Calculations with WC in GPAW gave the Fermi velocity and net spin moment per atom of the 10 crystals of space group P4/mmm shown below. All structures had been relaxed with PBEsol before these calculations.

```
crystal  mean Fermi velocity (×10⁵ m/s)  net moment per atom (μB)
CrMoN2                              3.7                     0.460
Ti3Co                               2.3                     0.078
Fe2CoNi                             2.4                     1.926
TaVP2                               3.7                     0.247
AlCo2Cu                             1.9                     0.306
MnAl2Cu                             4.3                     0.495
TaVN2                               5.1                     0.185
FeCo2Pd                             3.4                     1.601
Fe3Co                               2.8                     2.244
FeCo2Pt                             3.2                     1.571
```

Fe3Co shows the largest net spin moment per atom of the set, 2.244 μB, and Ti3Co the smallest, 0.078 μB. The data give no clear trend of Fermi velocity with net spin moment per atom. The 4 crystals that contain iron have a mean net spin moment per atom of 1.836 μB, against 0.295 μB for the others.